# Computed band gaps across crystals that contain oxygen

None of the values below were measured. The band gaps of these 11 crystals that contain oxygen were calculated with N12 in VASP. Structural relaxation was done beforehand, with r2SCAN. Unlike the other columns, the mean atomic mass needs no calculation, since the formula alone fixes it.

```
crystal    structure  band gap (eV)  mean atomic mass (u)
Cd4HgO5         I4/m          0.000                 73.02
YCuO2           R-3m          2.861                 46.11
MgAs2O6         C2/m          2.684                 30.02
MgV2O6          C2/m          2.496                 24.69
Mg3SiO          Imma          0.000                 23.40
TaNbIn2O8         P2          3.376                 52.62
Lu2ScAlO6       C2/m          3.960                 51.79
Ba2Bi2O5      P2_1/c          2.062                 85.85
LaCuO2          R-3m          2.830                 58.61
Ta2O5           C2/c          3.175                 63.13
TaInO4          P2/c          3.667                 59.96
```

Set side by side, the band gaps and mean atomic masses in the table do not follow each other in any obvious way. Split the table in two. The 3 crystals that contain tantalum average 3.406 eV in band gap, the remainder 2.112 eV.